This table records the density and mean nearest-neighbour distance calculated for 6 elemental crystals. ABINIT 10.8.3 was used with LDA throughout.

```
crystal,density (g/cm³),mean nearest-neighbour distance (Å)
C (diamond),3.60,1.532
Si (R-3),2.68,2.343
As (R-3m),6.11,2.520
Ru (bcc),12.41,2.600
Sb (Pm-3m),7.15,3.046
Mg (hcp),1.86,3.120
```

In this set of crystals, the mean nearest-neighbour distance gave no clear indication of the density.